On the work function and density of states near the Fermi level of films that contain aluminium

We consider here 11 films that contain aluminium, whose work function and density of states near the Fermi level were computed with LDA in VASP 6.6.1 and are listed in the table that follows. Structural relaxation had been carried out in advance with PBEsol.

| crystal | crystal structure | film | work function (eV) | DOS within 0.2 eV of the Fermi level (states/eV per atom) |
|---|---|---|---|---|
| Zr3Al(111) | Cu3Au type | 7.5 Å | 4.3 | 1.774 |
| Ti2Al3Pt3(111) | – | 9 Å, Pt at the surface | 4.7 | 0.709 |
| SrAl2(11-20) | P6/mmm | 9.3 Å | 3.8 | 0.735 |
| LiAl(110) | Fd-3m | 6.7 Å | 4.2 | 0.261 |
| AlCo(110) | CsCl type | 12.0 Å | 5.1 | 0.529 |
| Sc3Al(111) | Cu3Au type | 12.6 Å | 3.9 | 1.552 |
| TaAl3(100) | I4/mmm | 11.5 Å | 4.5 | 0.403 |
| AlAu(001) | Pnma | 6.3 Å | 4.4 | 0.345 |
| Al2Cu(001) | P2/m | 19.6 Å | 4.5 | 0.335 |
| TiAlRu2(110) | Heusler | 8.5 Å | 4.9 | 0.722 |
| LuAl3(0001) | P6_3/mmc | 9.2 Å | 4.2 | 0.649 |

Within this table, the work function and the density of states near the Fermi level show no clear relation to one another. At 5.1 eV, the work function of AlCo(110) is the largest in the table, whereas that of SrAl2(11-20), at 3.8 eV, is the smallest.